Defect formation energy and outward shift of the neighbours of point defects in crystals that contain silicon

Calculated values of defect formation energy and outward shift of the neighbours are given below for 6 point defects in crystals that contain silicon. All were obtained with PBE+D3 using CP2K.

| crystal | crystal structure | defect | defect formation energy (eV) | mean outward shift of neighbours (Å) |
|---|---|---|---|---|
| Si2GeC | R3m | Si-on-Ge antisite, cell of 28 atoms | −0.419 | −0.05 |
| CdSiAs2 | R3m | Cd vacancy, cell of 27 atoms | 0.486 | −0.49 |
| SiSnSe2S2 | Pm | S vacancy (next to 1 Si and 2 Sn), cell of 23 atoms | 1.416 | 0.05 |
| SiGeSn2O8 | C2/m | O vacancy (next to 1 Ge, 1 Si and 1 Sn), cell of 35 atoms | 3.417 | −0.11 |
| SiGeO4 | Pc | Ge-on-Si antisite, cell of 24 atoms | 3.651 | 0.13 |
| Si2SnO6 | C2 | O vacancy (site 2 of 3), cell of 35 atoms | 5.051 | −0.24 |

The highest defect formation energy in the table is found for the O vacancy in Si2SnO6 (5.051 eV), the lowest for the Si-on-Ge antisite in Si2GeC (−0.419 eV). The values in the table give no indication of a clear link between the outward shift of the neighbours and the defect formation energy. The 3 crystals that contain oxygen have a mean defect formation energy of 4.040 eV, the others one of 0.494 eV. For the defect energies, neutral defects and exchange of atoms with the pure elements are assumed.